Using PBE in VASP 6.6.1, we calculated the formation energy and density of states near the Fermi level of 11 crystals of four elements, and the results are collected in the table below. The figure for mean atomic mass is no product of the calculations: the formula fixes it.

| crystal | structure | formation energy (eV/atom) | DOS within 0.2 eV of the Fermi level (states/eV per atom) | mean atomic mass (u) |
|---|---|---|---|---|
| AlIn2SbP2 | I4mm | −0.001 | 0.3 | 73.4 |
| CaFeCoBi2 | I-4m2 | 0.029 | 0.9 | 114.6 |
| Li2PbSbN | P4/mmm | 0.017 | 0.7 | 71.4 |
| LaNiSnH2 | P6_3/mmc | −0.578 | 0.4 | 63.7 |
| SrCaVO4 | I4mm | −2.776 | 0.3 | 34.7 |
| Zr3RuW2Si3 | Amm2 | −0.695 | 0.6 | 91.9 |
| Sr2ZrNbO6 | I4/m | −3.063 | 0.2 | 45.5 |
| HfGeSnC | Pmm2 | 0.336 | 0.5 | 95.5 |
| CoRhBiAs | P3m1 | −0.073 | 0.7 | 111.4 |
| MgCd2SnO4 | P3m1 | −1.347 | 0.1 | 54.0 |
| WMoSiC | P3m1 | −0.065 | 0.3 | 80.0 |

On the whole, crystals with a higher formation energy also have a higher mean atomic mass, though the rule is not strict. The comparison of Li2PbSbN with Zr3RuW2Si3 goes against the trend. With 0.017 eV/atom to −0.695 eV/atom, Li2PbSbN has the higher formation energy, but with 71.4 u to 91.9 u, its mean atomic mass is the lower of the two.